### Work function and density of states near the Fermi level for a set of films that contain silicon

Consider 16 films that contain silicon. For each of them, work function and density of states near the Fermi level were calculated with r2SCAN, using the unnamed code, and the results are collected in the table. All geometries come from an earlier relaxation with PBEsol.

```
crystal            crystal structure                     film  work function (eV)  DOS within 0.2 eV of the Fermi level (states/eV per atom)
Zr2SiGe(010)                  Pmn2_1                   14.0 Å               2.579                                                       0.45
HfPtSi2(010)                  Pmn2_1                   22.8 Å               3.765                                                       0.30
Nb2VSi6(001)                    C222                   19.5 Å               3.841                                                       0.57
ThCo2Si2(100)                 I4/mmm                    8.0 Å               4.093                                                       0.51
ZrTiSi2Ge2(100)                   C2                    4.4 Å               4.153                                                       0.53
TiTaSi4(110)                    F222                    8.3 Å               4.229                                                       0.49
TaSiC2(11-20)                   P3m1                    4.8 Å               4.266                                                       0.21
YRu2Si2(100)                  I4/mmm                    4.1 Å               4.379                                                       0.85
TiWSi2Ge2(110)                  F222                    6.2 Å               4.448                                                       0.53
Si3GeSnC3(11-20)                 R3m                    5.0 Å               4.659                                                       0.27
CoNi2PtSi4(010)                    –  12 Å, Co at the surface               4.671                                                       0.38
PdPtSi2(010)                  Pmc2_1                   12.0 Å               4.761                                                       0.46
Si3GeSn2C4(11-20)                R3m                    5.1 Å               4.835                                                       0.28
CoNiSiGe(100)                   P2_1                   13.5 Å               4.843                                                       0.41
CoPtSi2(100)                  Pmn2_1                    8.6 Å               4.849                                                       0.47
NiPtSi(100)                    I-4m2                    3.9 Å               5.207                                                       0.49
```

Of all entries, NiPtSi(100) shows the largest work function (5.207 eV), while Zr2SiGe(010) shows the smallest (2.579 eV). Comparing work function with density of states near the Fermi level row by row, no consistent pattern appears.